Bulk modulus and density of crystals that contain tantalum

For 11 crystals that contain tantalum, the table gives bulk modulus and density as calculated with PBE in the unnamed plane-wave code.

```json
[
  {"crystal": "TaAl5", "structure": "P6_322", "bulk modulus (GPa)": 109.6, "density (g/cm³)": 5.354},
  {"crystal": "Na2TaAsO6", "structure": "R-3", "bulk modulus (GPa)": 159.9, "density (g/cm³)": 6.043},
  {"crystal": "YTaGa6", "structure": "I4mm", "bulk modulus (GPa)": 83.5, "density (g/cm³)": 7.964},
  {"crystal": "TaNb2P3", "structure": "Cm", "bulk modulus (GPa)": 193.9, "density (g/cm³)": 7.968},
  {"crystal": "CaLaTa2O6", "structure": "Fm-3m", "bulk modulus (GPa)": 189.8, "density (g/cm³)": 7.974},
  {"crystal": "TaNb2Ge6", "structure": "C222", "bulk modulus (GPa)": 145.6, "density (g/cm³)": 9.010},
  {"crystal": "TaNb3Sb4", "structure": "Pmm2", "bulk modulus (GPa)": 128.8, "density (g/cm³)": 9.161},
  {"crystal": "TaSi", "structure": "rock salt", "bulk modulus (GPa)": 162.5, "density (g/cm³)": 10.173},
  {"crystal": "TaNb2N3", "structure": "Cm", "bulk modulus (GPa)": 320.4, "density (g/cm³)": 10.335},
  {"crystal": "TaRuN2", "structure": "P-3m1", "bulk modulus (GPa)": 304.9, "density (g/cm³)": 12.347},
  {"crystal": "TaW2N3", "structure": "P-6m2", "bulk modulus (GPa)": 360.9, "density (g/cm³)": 15.528}
]
```

Crystals with a higher density mostly have a higher bulk modulus as well, though not without exceptions. Against the trend, the bulk modulus of TaNb3Sb4 (128.8 GPa) is lower than that of TaNb2P3 (193.9 GPa), even though the density of TaNb3Sb4 is higher, 9.161 g/cm³ against 7.968 g/cm³.